Calculations with PET-OMAD-S in UPET gave density, formation energy and volume per atom for 11 crystals that contain silicon. The table collects the results. No calculation enters the mean atomic mass. It is fixed by the composition.

```
crystal            density (g/cm³)  formation energy (eV/atom)  volume per atom (Å³)  mean atomic mass (u)
Hf4Si3Ge (P2/m)               10.3                     -0.5365                17.488                   109
VW2Si4Ge2 (C2/m)               9.2                     -0.3405                13.618                    75
HfTiSiGe (Cmm2)                8.3                     -0.5391                16.371                    82
HfTi2Ta2Si5 (R3m)              7.7                     -0.3766                16.658                    78
SiGe2Pb (Ima2)                 6.1                      0.2209                25.995                    95
Ti2TaNbSi8 (Amm2)              5.8                     -0.5777                14.232                    50
VMoSi4 (C2/m)                  5.6                     -0.5748                12.899                    43
Si4Ge6SnPb (Pm)                5.1                      0.1008                23.836                    73
ZrSi2N4 (spinel)               4.8                     -1.0749                10.051                    29
ZrHfSi4N8 (Pm)                 4.8                     -1.1961                12.238                    35
Si4GeSn3 (Cmm2)                4.4                      0.1204                25.260                    68
```

Crystals with a larger volume per atom mostly have a higher formation energy as well. The rule has exceptions. One exception is Hf4Si3Ge. Its volume per atom of 17.488 Å³ exceeds the 13.618 Å³ of VW2Si4Ge2. Its formation energy, -0.5365 eV/atom, is nevertheless lower than the -0.3405 eV/atom of VW2Si4Ge2. Averaged over the 6 crystals that contain germanium, the volume per atom is 20.428 Å³. Averaged over the others, it is 13.216 Å³. The volume per atom ranges from 10.051 Å³ for ZrSi2N4 to 25.995 Å³ for SiGe2Pb.